Listed here are 6 antimony interstitials with their density of states near the Fermi level and defect formation energy. These are calculated values, obtained with PBEsol in Quantum ESPRESSO, not measurements.

```
crystal     crystal structure                             defect  DOS within 0.4 eV of the Fermi level (states/eV per atom)  defect formation energy (eV)
MnIrSb           half-Heusler  Sb interstitial, cell of 25 atoms                                                      0.481                          1.14
NiSbSe4                  P2/m  Sb interstitial, cell of 25 atoms                                                      0.503                          1.16
BaPtSb                  P-6m2  Sb interstitial, cell of 25 atoms                                                      0.425                          1.28
Na2Ti2Sb2O             I4/mmm  Sb interstitial, cell of 36 atoms                                                      0.460                          2.73
PdSb2                    Pa-3  Sb interstitial, cell of 25 atoms                                                      0.397                          3.77
YSb                 rock salt  Sb interstitial, cell of 33 atoms                                                      0.317                          6.26
```

Broadly, the density of states near the Fermi level moves against the defect formation energy: a higher defect formation energy mostly goes with a lower density of states near the Fermi level. Compare the Sb interstitial in NiSbSe4 with the Sb interstitial in MnIrSb: the defect formation energy of the Sb interstitial in NiSbSe4 is higher (1.16 eV against 1.14 eV), while its density of states near the Fermi level is higher (0.503 states/eV per atom against 0.481 states/eV per atom). This runs against the tendency. The defect formation energy ranges from 1.14 eV for the Sb interstitial in MnIrSb to 6.26 eV for the Sb interstitial in YSb.

These energies describe neutral defects, where atoms are exchanged with the pure elements.